**Computed values: lattice parameter a, elastic constant C44, effective hole mass and minimum optical phonon frequency of crystals of space group P6_3mc that contain carbon**

Below are 7 crystals of space group P6_3mc that contain carbon. For each, the lattice parameter a, elastic constant C44, effective hole mass and minimum optical phonon frequency were calculated. The calculations used PBEsol in the unnamed code.

| crystal | a (Å) | C44 (GPa) | hole mass (mₑ) | min. optical phonon at Γ (cm⁻¹) |
|---|---|---|---|---|
| YScCO | 3.514 | 60 | 1.1 | 77 |
| TiSiC2 | 3.222 | 54 | 0.7 | 103 |
| ScAuC | 3.767 | 77 | 0.7 | 83 |
| YAlCO | 3.426 | 108 | 0.6 | 102 |
| YInCO | 3.582 | 54 | 0.5 | 56 |
| YGaCO | 3.455 | 88 | 0.5 | 83 |
| SnC | 3.556 | 76 | 0.2 | 75 |

The minimum optical phonon frequency ranges from 56 cm⁻¹ for YInCO to 103 cm⁻¹ for TiSiC2. Where the minimum optical phonon frequency is higher, the lattice parameter a is mostly smaller. Check ScAuC and SnC for yourself. ScAuC has the higher minimum optical phonon frequency (83 cm⁻¹, against 75 cm⁻¹ for SnC), yet its lattice parameter a (3.767 Å) is larger than that of SnC (3.556 Å).